**Worked example with crystals of space group P4/nmm that contain antimony and their density and mean nearest-neighbour distance**

In this example we computed the density and mean nearest-neighbour distance of 19 crystals of space group P4/nmm that contain antimony. Every calculation used PBEsol and was run in VASP.

\begin{tabular}{lrr}
\hline
crystal & density (g/cm³) & mean nearest-neighbour distance (Å) \\
\hline
ThSbTe & 9.2 & 3.184 \\
ThSb2 & 9.2 & 3.152 \\
LaPd2Sb2 & 8.9 & 2.779 \\
CrWSbO & 8.3 & 2.331 \\
LiAuSb & 8.2 & 2.770 \\
LaZnSb2 & 7.4 & 3.003 \\
NaHgSb & 7.0 & 3.035 \\
LiAgSb2 & 7.0 & 2.935 \\
SrBiSb & 6.7 & 2.982 \\
In2SbF & 6.4 & 2.726 \\
BaMnSbF & 6.0 & 2.641 \\
Na2LaBiSb & 5.8 & 3.010 \\
SrMnSbF & 5.7 & 2.572 \\
CsMnSb & 5.4 & 3.036 \\
NaCdSb & 5.3 & 3.018 \\
NaZnSb & 4.9 & 2.903 \\
NaMnSb & 4.8 & 2.855 \\
Na2ScBiSb & 4.6 & 3.043 \\
NaCaSb & 3.0 & 3.089 \\
\hline
\end{tabular}

Looking down the mean nearest-neighbour distance column, we found the largest value for ThSbTe (3.184 Å) and the smallest for CrWSbO (2.331 Å). We also compared the mean nearest-neighbour distance with the density, but in this table the two showed no clear relation. In the series NaZnSb 2.903 Å, NaCdSb 3.018 Å, NaHgSb 3.035 Å, only one element changed, each time to the next one down the same group. Each step raised the mean nearest-neighbour distance.